Calculated density and density of states near the Fermi level of crystals that contain bismuth

This section turns to 9 crystals that contain bismuth, whose density and density of states near the Fermi level were computed with r2SCAN as implemented in the unnamed plane-wave code and are listed in the table that follows.

```
crystal             density (g/cm³)  DOS within 0.2 eV of the Fermi level (states/eV per atom)
InBiS2 (P2_1/m)                 6.2                                                      0.142
BiSbTe2O2 (Cmmm)                7.2                                                      0.327
Sr2TaBiO6 (P4/mmm)              7.2                                                      0.091
K3Au3Bi2 (P-6m2)                7.8                                                      0.305
InBiTeO2 (I4mm)                 8.4                                                      0.177
Cd4Bi2O (I4/mmm)                8.8                                                      0.258
Hg2BiBr (R-3m)                  9.5                                                      0.412
CuBi (NiAs type)               10.6                                                      0.393
YInPt2Bi (P4/nmm)              11.4                                                      0.508
```

Of all the crystals listed, YInPt2Bi shows the highest density (11.4 g/cm³), while the lowest density belongs to InBiS2 (6.2 g/cm³). The density of states near the Fermi level and the density broadly move together in this set, so that crystals with a higher density of states near the Fermi level mostly show a higher density as well. BiSbTe2O2 runs against this tendency: its density of states near the Fermi level of 0.327 states/eV per atom is higher than that of InBiTeO2 (0.177 states/eV per atom), yet its density, 7.2 g/cm³, is lower than the 8.4 g/cm³ found for InBiTeO2.